Computed mean nearest-neighbour distance, band gap and surface energy of films that contain sulfur

For 10 films that contain sulfur, PBEsol calculations in the unnamed plane-wave code yield the mean nearest-neighbour distance, band gap and surface energy shown in the table.

| crystal | crystal structure | film | mean nearest-neighbour distance (Å) | band gap (eV) | surface energy (J/m²) |
|---|---|---|---|---|---|
| CdHg2Se2S(100) | Cmc2_1 | 19.2 Å | 2.563 | 0.4 | 0.179 |
| ZnHgSeS(11-20) | P3m1 | 10.1 Å | 2.400 | 1.0 | 0.192 |
| Mg2TeS(11-20) | P3m1 | 10.7 Å | 2.529 | 2.4 | 0.339 |
| MgHgS2(010) | Cm | 10.3 Å | 2.433 | 1.7 | 0.431 |
| GaMo4S8(001) | F-43m | 14.5 Å | 2.309 | 0.0 | 0.532 |
| CaCu2S2(11-20) | P-3m1 | 3.8 Å | 2.311 | 1.5 | 0.622 |
| Mg2AlAgS4(100) | I-42m | 11.3 Å | 2.299 | 1.6 | 0.888 |
| Ca2SF2(10-11) | P-3m1 | 9.0 Å | 2.291 | 1.1 | 1.247 |
| Ti2SeS(11-20) | P-6m2 | 11.5 Å | 2.424 | 0.0 | 1.308 |
| RuS2(001) | Pa-3 | 5.6 Å | 2.212 | 0.8 | 1.385 |

We see no clear trend linking the surface energy to the band gap in these data. Averaged over the 3 crystals that contain magnesium, the band gap is 1.9 eV. The other crystals average 0.7 eV.